**Results for sheets that contain lead: in-plane Young's modulus, effective electron mass, ionisation energy and electron affinity**

The table below lists the in-plane Young's modulus, effective electron mass, ionisation energy and electron affinity of 6 sheets that contain lead, calculated with r2SCAN in VASP 6.6.1.

| crystal | in-plane Young's modulus (N/m) | electron mass (mₑ) | ionisation energy (eV) | electron affinity (eV) |
|---|---|---|---|---|
| PbSb2Te4 | 78.5 | 0.110 | 5.27 | 4.3 |
| PbBi2Te4 | 73.3 | 0.113 | 5.65 | 4.3 |
| PbS | 52.6 | 0.175 | 4.63 | 2.5 |
| PbIF | 46.7 | 0.312 | 6.87 | 4.1 |
| PbBrF | 49.9 | 0.435 | 7.45 | 4.0 |
| PbClF | 53.5 | 0.554 | 7.59 | 3.6 |

- The largest effective electron mass in the table belongs to PbClF and the smallest effective electron mass to PbSb2Te4.
- Crystals with a larger effective electron mass tend to have a higher ionisation energy as well.
- Not every pair fits. Take PbS (effective electron mass 0.175 mₑ, ionisation energy 4.63 eV) and PbSb2Te4 (effective electron mass 0.110 mₑ, ionisation energy 5.27 eV): PbS has the larger effective electron mass, yet its ionisation energy is lower.
- If you split the table into the 3 crystals that contain fluorine and the rest, the mean effective electron mass is 0.434 mₑ for the first group and 0.133 mₑ for the second.